### Results on Young's modulus, volume per atom, effective electron mass and Poisson's ratio for crystals that contain caesium

Calculations with SIESTA 5.4.2 at the AM05 level have now been completed for 6 crystals that contain caesium, and the table gives their Young's modulus, volume per atom, effective electron mass and Poisson's ratio.

```json
[
  {"crystal": "CsRbCd2Br6", "structure": "Fm-3m", "Young's modulus (GPa)": 30.9, "volume per atom (Å³)": 34.174, "electron mass (mₑ)": 0.1, "Poisson's ratio": 0.29},
  {"crystal": "CsK2P", "structure": "Heusler", "Young's modulus (GPa)": 22.7, "volume per atom (Å³)": 33.552, "electron mass (mₑ)": 0.2, "Poisson's ratio": 0.28},
  {"crystal": "CsPbIF2", "structure": "P4/mmm", "Young's modulus (GPa)": 31.3, "volume per atom (Å³)": 32.526, "electron mass (mₑ)": 0.2, "Poisson's ratio": 0.33},
  {"crystal": "Cs4I3Br", "structure": "Im-3m", "Young's modulus (GPa)": 18.4, "volume per atom (Å³)": 46.385, "electron mass (mₑ)": 0.3, "Poisson's ratio": 0.24},
  {"crystal": "Cs4IBr3", "structure": "Im-3m", "Young's modulus (GPa)": 20.4, "volume per atom (Å³)": 42.320, "electron mass (mₑ)": 0.3, "Poisson's ratio": 0.25},
  {"crystal": "CsLiCrO4", "structure": "F-43m", "Young's modulus (GPa)": 20.8, "volume per atom (Å³)": 19.201, "electron mass (mₑ)": 3.1, "Poisson's ratio": 0.40}
]
```

With some exceptions, the crystals whose effective electron mass is larger show a lower Young's modulus. For CsLiCrO4 and Cs4I3Br, things go the other way: CsLiCrO4 leads in effective electron mass with 3.1 mₑ against 0.3 mₑ, but its Young's modulus is higher, at 20.8 GPa compared with 18.4 GPa. At 3.1 mₑ, the effective electron mass of CsLiCrO4 is the largest in the set, while CsRbCd2Br6 comes lowest with 0.1 mₑ.

These calculations leave open whether all the crystals can be made, and some are known only on paper.